## Calculated lattice parameter a and density of crystals with the bcc structure

I calculated the lattice parameter a and density of 12 crystals with the bcc structure with RPBE in SIESTA and list the results in the table below.

| crystal | a (Å) | density (g/cm³) |
|---|---|---|
| W | 3.20 | 18.61 |
| Au | 3.34 | 17.51 |
| Ta | 3.34 | 16.11 |
| Mo | 3.18 | 9.92 |
| Nb | 3.33 | 8.34 |
| In | 3.90 | 6.43 |
| Ti | 3.29 | 4.46 |
| Ba | 4.89 | 3.89 |
| Sc | 3.72 | 2.91 |
| Na | 4.26 | 0.99 |
| K | 5.13 | 0.96 |
| Li | 3.46 | 0.56 |

I find the largest lattice parameter a for K and the smallest for Mo, at 5.13 Å and 3.18 Å respectively. A higher density mostly goes along with a smaller lattice parameter a in this set. Compare Ba and Li. The density of Ba is higher (3.89 g/cm³ against 0.56 g/cm³), but its lattice parameter a is larger (4.89 Å against 3.46 Å), contrary to the tendency.